Net spin moment per atom, volume per atom and formation energy calculated for crystals that contain hafnium

For 19 crystals that contain hafnium, the net spin moment per atom, volume per atom and formation energy were calculated with PBE using VASP 6.6.1 and are given below.

| crystal | net moment per atom (μB) | volume per atom (Å³) | formation energy (eV/atom) |
|---|---|---|---|
| Zr2Hf3NiSn3 (P6_3/mcm) | 0.000 | 20.8 | −0.486 |
| Hf9CoRe4 (P6_3/mmc) | 0.000 | 19.2 | −0.348 |
| Hf9Mn3ReAs (P6_3/mmc) | 0.000 | 18.9 | −0.263 |
| ZrHf3Co2 (Fd-3m) | 0.000 | 18.3 | −0.277 |
| HfVGe2 (R-3m) | 0.184 | 17.9 | −0.234 |
| Hf9Mn4Fe (P6_3/mmc) | 0.015 | 17.8 | −0.125 |
| Hf3Ga3FePd2 (P-6) | 0.022 | 16.7 | −0.655 |
| HfNb2Al6Fe2 (Pmmn) | 0.312 | 15.6 | −0.327 |
| Hf3Al2FeC (Fd-3m) | 0.022 | 15.4 | −0.592 |
| HfFeGe2 (Immm) | 0.269 | 15.4 | −0.448 |
| Hf6Ga16Fe7 (I4/mmm) | 0.047 | 15.3 | −0.289 |
| Hf6Ga16Ni7 (Fm-3m) | 0.000 | 15.2 | −0.450 |
| Hf4Mn4P7 (I4/mmm) | 0.271 | 13.6 | −0.826 |
| HfFe4Si2 (P4_2/mnm) | 0.486 | 12.5 | −0.489 |
| HfCoO3 (R3c) | 0.000 | 11.5 | −2.347 |
| Hf2CrN3 (I4/mmm) | 0.434 | 11.0 | −1.341 |
| HfV3O8 (C2/m) | 0.250 | 10.7 | −2.605 |
| HfCrCN (R3m) | 0.609 | 10.6 | −0.765 |
| HfMnNi2O6 (R3) | 0.414 | 10.3 | −1.699 |

The volume per atom and the net spin moment per atom tend to run in opposite directions: a larger volume per atom usually comes with a smaller net spin moment per atom. The tendency fails for HfVGe2 and HfCoO3. Although HfVGe2 has the larger volume per atom, 17.9 Å³ against 11.5 Å³, its net spin moment per atom of 0.184 μB is larger than the 0.000 μB of HfCoO3.